**Change in volume per atom and density of states near the Fermi level calculated for point defects in crystals that contain tungsten**

The change in volume per atom and density of states near the Fermi level shown here were obtained from LDA calculations in VASP 6.6.1 for 17 point defects in crystals that contain tungsten.

| crystal | crystal structure | defect | change in volume (%) | DOS within 0.4 eV of the Fermi level (states/eV per atom) |
|---|---|---|---|---|
| TaCo6W | P-6m2 | 5.56% Ni, +0.75% biaxial strain in the (0001) plane | 0.10 | 0.9 |
| TiTaW2 | P2/m | 25% Bi | 6.04 | 0.8 |
| Re3W4 | I4mm | 5% Ta | 0.27 | 0.7 |
| AlW3C2 | P6_3/mmc | 16.7% Ga | -0.19 | 0.6 |
| W2B | I4/mcm | Ga-doped, cell of 24 atoms | 2.91 | 0.6 |
| W | bcc | 12.5% Mo | -0.31 | 0.5 |
| NbCrW2N4 | P3m1 | 12.5% S | 4.88 | 0.5 |
| WMo3N4 | P3m1 | 12.5% O | 1.14 | 0.5 |
| HfAl2W3C2 | P3m1 | Hg-doped, cell of 32 atoms | 1.25 | 0.4 |
| TaWMo3P5 | P3m1 | 6.67% Se | 0.83 | 0.4 |
| NbWSe2S2 | P-6m2 | 25% As | -0.86 | 0.4 |
| WB2 | P6_3/mmc | 12.5% Ga | 10.72 | 0.4 |
| WMoN2 | P3m1 | 25% Sn | 6.55 | 0.3 |
| WMoC2 | P-3m1 | 25% In | 3.19 | 0.3 |
| WMoB4 | R3m | 6.25% C | -0.67 | 0.3 |
| Al10WMo | P312 | Zn-doped, cell of 36 atoms | -0.25 | 0.2 |
| W2Si3Ge | I4_1md | Sn-doped, cell of 24 atoms | 2.69 | 0.2 |

The change in volume per atom ranged from -0.86 % for NbWSe2S2 with 25% As to 10.72 % for WB2 with 12.5% Ga. Within this set of crystals, density of states near the Fermi level and change in volume per atom showed no clear connection.